We calculated the mean nearest-neighbour distance and surface energy of 13 films with (110) faces. The calculations used SevenNet-l3i5 and were run in SevenNet 0.13.0.

| crystal | crystal structure | film | mean nearest-neighbour distance (Å) | surface energy (J/m²) |
|---|---|---|---|---|
| NiPtSi2(110) | P4mm | 6.9 Å | 2.325 | 0.8 |
| YAl(110) | CsCl type | 15.1 Å | 3.093 | 0.9 |
| TiO2(110) | I4_1/amd | 5.3 Å | 1.817 | 0.9 |
| Cu3Pt(110) | Pmmm | 6.5 Å | 2.567 | 1.4 |
| TiCo(110) | CsCl type | 8.4 Å | 2.505 | 1.4 |
| TiTaSi2Ge2(110) | F222 | 6.3 Å | 2.477 | 1.6 |
| Al2CoRh(110) | P4/mmm | 6.2 Å | 2.471 | 1.8 |
| Mn3Al(110) | Fm-3m | 6.1 Å | 2.388 | 1.8 |
| Ta2NbRu3(110) | P4/mmm | 6.5 Å | 2.626 | 1.8 |
| FeNi3B2(110) | Fmm2 | 3.6 Å | 1.966 | 2.1 |
| Co(110) | fcc | 7.5 Å | 2.385 | 2.3 |
| AlN(110) | zinc blende | 4.7 Å | 1.834 | 2.3 |
| W2Mo5(110) | C2/m | 8.7 Å | 2.599 | 3.2 |

The data give no clear trend between the surface energy and the mean nearest-neighbour distance. At the top of the range in surface energy is W2Mo5(110), with 3.2 J/m². At the bottom is NiPtSi2(110), with 0.8 J/m².